Films with (110) faces and their calculated density of states near the Fermi level, mean nearest-neighbour distance and work function

For 19 films with (110) faces, the density of states near the Fermi level, mean nearest-neighbour distance and work function were obtained from PBE calculations in CP2K 2026.2 and are collected in the following table.

| crystal | crystal structure | film | DOS within 0.2 eV of the Fermi level (states/eV per atom) | mean nearest-neighbour distance (Å) | work function (eV) |
|---|---|---|---|---|---|
| PdIr(110) | P4/mmm | 7.8 Å | 1.419 | 2.67 | 5.2 |
| V2N(110) | I4_1/amd | 4.2 Å | 1.166 | 1.90 | 3.7 |
| ScAg(110) | CsCl type | 9.6 Å | 1.097 | 2.89 | 3.6 |
| MgSc6Zn2Al3(110) | – | 7 Å, Zn at the surface | 0.990 | 2.92 | 4.0 |
| NiS(110) | rock salt | 13.2 Å | 0.843 | 2.29 | 5.0 |
| VN(110) | zinc blende | 10.8 Å | 0.837 | 1.87 | 4.6 |
| HfCo2Sn(110) | – | 9 Å, Sn at the surface | 0.772 | 2.61 | 4.4 |
| TiRu2W(110) | P4/mmm | 6.3 Å | 0.756 | 2.63 | 4.5 |
| NbRuO2(110) | – | 8 Å, Ru at the surface | 0.703 | 2.03 | 4.9 |
| W2Si2GeSn(110) | – | 9 Å, Sn at the surface | 0.664 | 2.62 | 4.4 |
| WGe2(110) | I4/mmm | 9.4 Å | 0.640 | 2.60 | 4.4 |
| AgMo(110) | – | 9 Å, Ag at the surface | 0.618 | 2.68 | 4.6 |
| WO2(110) | P4_2/mnm | 3.5 Å | 0.596 | 1.96 | 5.7 |
| YAuPb(110) | half-Heusler | 11.9 Å | 0.453 | 2.94 | 3.9 |
| HfNbCN(110) | P4/mmm | 4.5 Å | 0.428 | 2.15 | 2.9 |
| HfTiN2(110) | P4/mmm | 6.5 Å | 0.421 | 2.14 | 2.5 |
| LiPd(110) | CsCl type | 10.4 Å | 0.380 | 2.56 | 3.9 |
| InN(110) | rock salt | 6.6 Å | 0.201 | 2.24 | 4.6 |
| ZrHfC2(110) | P4/mmm | 11.6 Å | 0.159 | 2.28 | 4.2 |

The density of states near the Fermi level ranges from 0.159 states/eV per atom for ZrHfC2(110) to 1.419 states/eV per atom for PdIr(110). No clear relation between the density of states near the Fermi level and the work function is apparent in this table. The mean density of states near the Fermi level amounts to 0.445 states/eV per atom for the 4 crystals that contain hafnium and to 0.758 states/eV per atom for the others.